**Volume per atom, minimum direct gap and formation energy of crystals that contain cadmium**

For 10 crystals that contain cadmium, the table reports the volume per atom, minimum direct gap and formation energy, computed at the PW91 level in GPAW 26.7.0. Mean atomic masses are derived from the formulas and do not depend on the calculations.

```
crystal    structure  volume per atom (Å³)  minimum direct gap (eV)  formation energy (eV/atom)  mean atomic mass (u)
MgCdSeS          R3m                  26.2                      1.6                     -1.0013                    62
Sc2CdO4       spinel                  13.2                      2.8                     -2.8987                    38
Zn3CdSe4        Amm2                  26.2                      0.9                     -0.6511                    78
In2CdO4       spinel                  14.3                      1.0                     -1.4744                    58
Cd2SeS          P3m1                  27.6                      0.7                     -0.6461                    84
BeCdSeS          R3m                  21.4                      1.8                     -0.7189                    58
Ga2CdO4       spinel                  11.9                      1.6                     -1.6740                    45
Zn3CdO4         Amm2                  13.9                      0.4                     -1.3140                    47
CdAl2O4       spinel                  10.8                      2.7                     -2.4696                    33
ZnCd2SeS2       P3m1                  25.0                      0.6                     -0.6634                    72
```

Within the table, the volume per atom is largest for Cd2SeS, at 27.6 Å³, and smallest for CdAl2O4, at 10.8 Å³. Across the table, the mean atomic mass mostly rises with the volume per atom, though not in every case. MgCdSeS and ZnCd2SeS2 run against the tendency: with a volume per atom of 26.2 Å³ against 25.0 Å³, MgCdSeS has the larger volume per atom, whereas its mean atomic mass, 62 u against 72 u, is lower. PW91 usually gives volumes slightly larger than measured, and so densities slightly too low. These calculations do not indicate which of the crystals can actually be made. Some of the entries exist only on paper.